We calculated the ionisation energy and minimum direct gap of 19 films with (110) faces with HSE06, using the unnamed plane-wave code. The results are listed below. Structure relaxation was done separately, with PBEsol, before these runs.

```
crystal        crystal structure                     film  ionisation energy (eV)  minimum direct gap (eV)
YSc2N3(110)               I4/mmm                    4.6 Å                    3.42                     1.41
BaSrBiCl(110)             P4/mmm                    9.9 Å                    3.46                     0.92
YNiBi(110)          half-Heusler                    9.0 Å                    3.52                     0.31
Hf2SO3(110)                    –   11 Å, S at the surface                    4.08                     0.69
TiPtGe(110)         half-Heusler                   10.5 Å                    4.47                     0.46
PbS(110)               rock salt                   14.6 Å                    4.51                     0.52
GaAlN2(110)                    –   8 Å, Al at the surface                    4.82                     2.99
Ca3CdO4(110)              P4/mmm                   11.9 Å                    4.90                     3.58
InAs(110)                      –  11 Å, As at the surface                    5.24                     1.29
BaTiS4(110)                 C2/c                   12.7 Å                    5.37                     2.35
In5As3P2(110)                  –   11 Å, P at the surface                    5.39                     1.31
In2PN(110)                Pmc2_1                   16.6 Å                    5.63                     1.09
GaCuSe2(110)               I-42d                   17.7 Å                    5.74                     1.81
GaP(110)             zinc blende                   21.1 Å                    5.77                     2.38
Cu4SeO(110)                P-43m                   13.2 Å                    5.87                     1.47
AlP(110)             zinc blende                   11.6 Å                    6.27                     2.41
CuCl(110)            zinc blende                    7.5 Å                    6.45                     3.16
HfO2(110)                      –   11 Å, O at the surface                    6.61                     5.33
TiO2(110)               I4_1/amd                    4.0 Å                    6.99                     3.49
```

The ionisation energy and the minimum direct gap tend to rise together: a higher ionisation energy usually comes with a larger minimum direct gap. Cu4SeO(110) and Ca3CdO4(110) go against this tendency. Cu4SeO(110) has the higher ionisation energy (5.87 eV against 4.90 eV), yet its minimum direct gap is smaller: 1.47 eV against 3.58 eV.

HfO2(110) has the largest minimum direct gap in the table, 5.33 eV, and YNiBi(110) has the smallest minimum direct gap, 0.31 eV. Averaged over the 5 crystals that contain oxygen, the minimum direct gap is 2.91 eV. For the rest it is 1.60 eV.